For 13 crystals that contain tungsten, the formation energies were calculated with r2SCAN+D3(BJ) in GPAW, and the results are collected in the table. The mean atomic mass requires no calculation beyond the formula, so it is not a computed result.

| crystal | structure | formation energy (eV/atom) | mean atomic mass (u) |
|---|---|---|---|
| Nb2W2Se7S | P3m1 | -0.83 | 94.86 |
| NbW3Se6S2 | P3m1 | -0.79 | 98.53 |
| WMoS4 | Cm | -1.04 | 68.01 |
| ZrTaW2Se5S3 | Pm | -0.95 | 94.24 |
| HfW2MoSe8 | P1 | -0.76 | 106.16 |
| WMo3Te8 | Pm | -0.26 | 124.37 |
| ReW3Se3S5 | P3m1 | -0.73 | 94.58 |
| Nb2W2SeS7 | Pm | -1.10 | 71.41 |
| V2WSe4S2 | P3m1 | -0.88 | 73.97 |
| TaWMo2Se8 | Pmm2 | -0.76 | 99.04 |
| Ti2ReWS8 | Pmm2 | -1.13 | 60.19 |
| ZrTaW2Se6S2 | Pm | -0.91 | 98.15 |
| NbW3S8 | Pm | -0.91 | 75.08 |

The highest formation energy in the table belongs to WMo3Te8 (-0.26 eV/atom), the lowest to Ti2ReWS8 (-1.13 eV/atom). Crystals with a higher mean atomic mass tend to have a higher formation energy as well. NbW3Se6S2 and ReW3Se3S5 go against this tendency. The mean atomic mass of NbW3Se6S2 is higher (98.53 u against 94.58 u), while its formation energy is lower: -0.79 eV/atom against -0.73 eV/atom. Likewise, the formation energy of ZrTaW2Se5S3 is lower than that of V2WSe4S2 (-0.95 eV/atom and -0.88 eV/atom), even though ZrTaW2Se5S3 has a higher mean atomic mass (94.24 u and 73.97 u). On average, the formation energy is -0.93 eV/atom for the 10 crystals that contain sulfur and -0.59 eV/atom for the rest.